**Crystals that contain nitrogen compared by Poisson's ratio, shear modulus and bulk modulus**

This section collects Poisson's ratio, shear modulus and bulk modulus for 13 crystals that contain nitrogen. The values are results of PET-MAD-S 1.6 calculations carried out with UPET.

| crystal | Poisson's ratio | shear modulus (GPa) | bulk modulus (GPa) |
|---|---|---|---|
| La3ScN (Pm-3m) | 0.2955 | 22.6 | 47.8 |
| Ga6As5N (P31m) | 0.2428 | 47.1 | 75.8 |
| Ga2BiN3 (Cm) | 0.2986 | 57.2 | 122.9 |
| Y2GaIn3N6 (Cm) | 0.3503 | 43.0 | 129.4 |
| Zr2SiN4 (I-42d) | 0.2987 | 84.3 | 181.3 |
| HfGe5N8 (I-4) | 0.3343 | 69.7 | 186.9 |
| Sc2AlN3 (P-3m1) | 0.1954 | 163.8 | 214.1 |
| Hf3NbC2N2 (Cm) | 0.2224 | 152.8 | 224.3 |
| ZrHf5N6 (P2/m) | 0.2570 | 130.7 | 225.3 |
| Ti2VCN2 (C2) | 0.2521 | 156.3 | 263.1 |
| Ta2WMoCN (Pm) | 0.3454 | 93.8 | 272.0 |
| ZrWMoN3 (Cmc2_1) | 0.2682 | 149.3 | 272.4 |
| NbMo2N3 (P6_3/mmc) | 0.2472 | 181.8 | 299.0 |

The bulk modulus ranges from 47.8 GPa for La3ScN to 299.0 GPa for NbMo2N3. The shear modulus and the bulk modulus tend to rise together: a higher shear modulus usually comes with a higher bulk modulus. Not every pair follows the rule. For Sc2AlN3 the shear modulus is 163.8 GPa and for Ta2WMoCN it is 93.8 GPa, yet the bulk modulus of Sc2AlN3 (214.1 GPa) is lower than that of Ta2WMoCN (272.0 GPa). The mean bulk modulus is 167.1 GPa for the crystals outside the group of 3 that contain molybdenum, and 281.1 GPa within that group.